Crystals that contain boron compared by shear modulus, Debye temperature, formation energy and volume per atom

For 12 crystals that contain boron, the following table gives the shear modulus, Debye temperature, formation energy and volume per atom. All values were calculated with PET-OMat-S, using UPET.

```
crystal            shear modulus (GPa)  elastic Debye temperature (K)  formation energy (eV/atom)  volume per atom (Å³)
MgScB4 (Immm)                   165.40                           1100                      -0.467                   9.8
ZrTi2NbB8 (Cmmm)                227.15                           1002                      -0.936                   9.2
Fe3CoB4 (C222_1)                133.53                            723                      -0.361                   7.9
NdB6 (Pm-3m)                    101.68                            695                      -0.469                  10.1
FeCoNi2B4 (Pmm2)                124.44                            693                      -0.299                   7.9
Sc3B5N8 (C2)                     55.66                            653                      -1.141                  10.2
MnFeB (P4/nbm)                  124.56                            644                      -0.349                   8.9
Ta3VB4 (Pm)                     210.15                            617                      -0.788                  10.9
B5Sb3As2 (Imm2)                  90.73                            512                       0.270                  16.6
Al4GaInB2P8 (Pm)                 52.14                            510                      -0.336                  18.9
Al3GaB2Sb6 (P31m)                32.77                            292                       0.143                  26.0
Ga5BSb5As (Pmm2)                 24.36                            236                       0.020                  26.8
```

No crystal in the table exceeds MgScB4 in Debye temperature, which reaches 1100 K there, and none falls below Ga5BSb5As, at 236 K. Crystals with a higher Debye temperature mostly have a smaller volume per atom.

The tendency has exceptions. One is MgScB4, which has a higher Debye temperature than FeCoNi2B4 (1100 K against 693 K) but a volume per atom of 9.8 Å³, larger than the 7.9 Å³ of FeCoNi2B4. Dividing the table into the 3 crystals that contain gallium and those that do not gives mean Debye temperature values of 346 K and 738 K respectively.